Crystals of space group F-43m, calculated Fermi velocity and net spin moment per atom

The table below lists the Fermi velocity and net spin moment per atom of 7 crystals of space group F-43m, calculated at the WC level with FLEUR. Before these calculations, all structures had been relaxed using PBE.

```
crystal   mean Fermi velocity (×10⁵ m/s)  net moment per atom (μB)
FeCoCuPb                            4.15                     1.007
CoW2Si                              3.51                     0.220
MnCoCuPb                            3.44                     1.107
CoRe2Si                             2.93                     0.449
CoCuRePb                            2.44                     0.633
FeCoNi2                             2.17                     1.395
Mn2CoSi                             1.34                     0.750
```

For net spin moment per atom, the extremes are FeCoNi2 at 1.395 μB and CoW2Si at 0.220 μB, the former being the largest and the latter the smallest in the table. No clear trend links net spin moment per atom with Fermi velocity across these crystals. The 3 crystals that contain silicon have a mean net spin moment per atom of 0.473 μB, against 1.035 μB for the remainder.